## Results for crystals that contain antimony: longitudinal speed of sound, elastic constant C33 and minimum optical phonon frequency

We have now completed PBEsol calculations in VASP for 16 crystals that contain antimony, and the table below gives the resulting longitudinal speed of sound, elastic constant C33 and minimum optical phonon frequency for each of them.

| crystal | structure | longitudinal speed of sound (km/s) | C33 (GPa) | min. optical phonon at Γ (cm⁻¹) |
|---|---|---|---|---|
| B4Sb2AsP | P3m1 | 7.0 | 336 | 78.70 |
| AlB2SbP2 | I-4m2 | 7.4 | 214 | 127.28 |
| CuSbN2 | I-42d | 5.4 | 205 | 74.39 |
| CaMg2SbN | P4/mmm | 6.1 | 145 | 79.23 |
| AlIn3SbAs3 | P3m1 | 4.1 | 108 | 29.09 |
| Ga4SbAs2P | P-42m | 4.8 | 106 | 66.01 |
| Ga4SbAs2P | I-42m | 4.9 | 106 | 69.01 |
| GaSb | R-3m | 4.0 | 102 | 36.65 |
| AlIn5Sb3As3 | P3m1 | 3.9 | 95 | 23.62 |
| Al2Ga2Sb3P | P-4m2 | 4.7 | 91 | 50.63 |
| LaAuSb2 | P4/nmm | 3.6 | 90 | 38.73 |
| AlIn2Sb3 | P3m1 | 3.8 | 87 | 32.35 |
| Al4Sb3As | I-42m | 4.9 | 86 | 66.49 |
| Ga4InSb4P | I-4 | 4.2 | 85 | 60.54 |
| Al4Sb3As | P-4m2 | 4.9 | 84 | 55.34 |
| AlGa2Sb3 | I-4m2 | 4.3 | 81 | 48.78 |

Looking across the table, the minimum optical phonon frequency and the longitudinal speed of sound mostly move together, so that a higher minimum optical phonon frequency usually comes with a higher longitudinal speed of sound. Against this trend, LaAuSb2 combines a higher minimum optical phonon frequency than AlIn3SbAs3 (38.73 cm⁻¹ versus 29.09 cm⁻¹) with a longitudinal speed of sound that is lower (3.6 km/s versus 4.1 km/s). A further exception appears in the comparison of Ga4SbAs2P (P-42m) with Al4Sb3As (P-4m2), where the higher minimum optical phonon frequency belongs to Ga4SbAs2P (P-42m) (66.01 cm⁻¹ as opposed to 55.34 cm⁻¹) even though the longitudinal speed of sound of Ga4SbAs2P (P-42m), 4.8 km/s, is lower than that of Al4Sb3As (P-4m2), 4.9 km/s.